**Calculated Fermi velocity and minimum optical phonon frequency for crystals of four elements**

This table contains calculated values of the Fermi velocity and minimum optical phonon frequency for 6 crystals of four elements. The calculations were made with PBEsol in Quantum ESPRESSO 7.5.

| crystal | mean Fermi velocity (×10⁵ m/s) | min. optical phonon at Γ (cm⁻¹) |
|---|---|---|
| ZrTiCN (P4/mmm) | 6.230 | 237.61 |
| ZnCdNF (P3m1) | 2.927 | 53.79 |
| LiAgPtSn (F-43m) | 10.412 | 127.65 |
| GaSnPbH (P3m1) | 5.869 | −44.84 |
| MnAlCoSi (F-43m) | 3.161 | 248.77 |
| ZrHfCN (P3m1) | 5.141 | 163.90 |

The highest Fermi velocity in the table is found for LiAgPtSn (10.412 ×10⁵ m/s), the lowest for ZnCdNF (2.927 ×10⁵ m/s). No clear relation between the minimum optical phonon frequency and the Fermi velocity is seen in this table.

In the phonon table, imaginary frequencies are given with a negative sign. Their presence means that this form of the structure is not stable.